The lattice parameter a and density listed here for 12 crystals with the cubic perovskite structure that contain sulfur are calculated values. We obtained them with PBE in VASP. Unlike the other columns, the mean atomic mass does not come from the calculations but from the formula of each crystal.

```
crystal  a (Å)  density (g/cm³)  mean atomic mass (u)
CdSeS3    4.83              4.2                 57.51
YbAuS3    4.83              6.9                 93.24
ZnAuS3    4.82              5.3                 71.71
AgPdS3    4.77              4.7                 62.09
TaPtS3    4.74              7.3                 94.44
TmZnS3    4.69              5.3                 66.10
TiAsS3    4.68              3.5                 43.79
ZrTiS3    4.61              4.0                 47.05
HfTiS3    4.60              5.5                 64.51
SiSbS3    4.58              4.3                 49.20
VSeS3     4.56              4.0                 45.22
ScMnS3    4.53              3.5                 39.21
```

- Across the table, a larger lattice parameter a tends to go with a higher mean atomic mass.
- CdSeS3 and TaPtS3 go against this tendency. CdSeS3 has the larger lattice parameter a of the two (4.83 Å against 4.74 Å), yet its mean atomic mass (57.51 u) is lower than that of TaPtS3 (94.44 u).
- With lattice parameters a of 4.69 Å and 4.68 Å, TmZnS3 and TiAsS3 are nearly alike in this respect. Their mean atomic masses, however, are 66.10 u and 43.79 u.